For 8 crystals of space group Pm that contain sulfur, the shear modulus, bulk modulus and density were calculated with PBE using VASP 6.6.1. The results are tabulated below.

```
crystal       shear modulus (GPa)  bulk modulus (GPa)  density (g/cm³)
Cd4TeSeS2                      15               45.74            5.084
Cd4Te2SeS                      14               40.49            5.299
Zn2Hg2SeS3                     19               53.78            6.048
SrPbS2O6                       23               51.39            5.005
BaTiSO2                        29               54.91            4.448
Mg2Hg2TeSe2S                   14               41.73            5.433
MgCdHg2Te3S                    13               36.66            5.938
BeCd2HgS4                      22               58.23            5.116
```

Where the shear modulus was higher, the density was usually lower. Zn2Hg2SeS3 (shear modulus 19 GPa, density 6.048 g/cm³) and Cd4Te2SeS (shear modulus 14 GPa, density 5.299 g/cm³) did not fit: the crystal with the higher shear modulus had the higher density. These calculations did not show whether all of these crystals can be made, and some exist only on paper.